Calculated density, volume per atom, net spin moment per atom and density of states near the Fermi level across crystals that contain aluminium

The table below lists the density, volume per atom, net spin moment per atom and density of states near the Fermi level of 10 crystals that contain aluminium, all calculated with PBEsol in GPAW.

| crystal | density (g/cm³) | volume per atom (Å³) | net moment per atom (μB) | DOS within 0.2 eV of the Fermi level (states/eV per atom) |
|---|---|---|---|---|
| CeAlGe (I4_1md) | 6.1 | 21.584 | 0.30 | 2.143 |
| Al2Co3Ni3 (P-6m2) | 7.7 | 11.022 | 0.57 | 1.217 |
| AlCo (P6/mmm) | 5.2 | 13.732 | 0.32 | 1.192 |
| AlNi3 (Cu3Au type) | 7.7 | 10.935 | 0.17 | 0.879 |
| VAlFeCo (F-43m) | 7.0 | 11.440 | 0.23 | 0.816 |
| NbAl2Co (P4/mmm) | 6.0 | 14.132 | 0.12 | 0.772 |
| VAlSe2O2 (Cmmm) | 5.2 | 14.358 | 0.22 | 0.611 |
| Al5NiW2 (P4/mmm) | 8.1 | 14.311 | 0.03 | 0.568 |
| MnAlCu2 (Heusler) | 6.9 | 12.564 | 0.86 | 0.340 |
| CrAlF5 (Immm) | 3.4 | 12.011 | 0.57 | 0.180 |

Knowing the density of a crystal in this set tells you little about its density of states near the Fermi level. Of all entries, CeAlGe has the highest density of states near the Fermi level at 2.143 states/eV per atom, and CrAlF5 has the lowest density of states near the Fermi level at 0.180 states/eV per atom. A similar density does not guarantee a similar density of states near the Fermi level. For CeAlGe the values are 6.1 g/cm³ and 2.143 states/eV per atom, for NbAl2Co they are 6.0 g/cm³ and 0.772 states/eV per atom.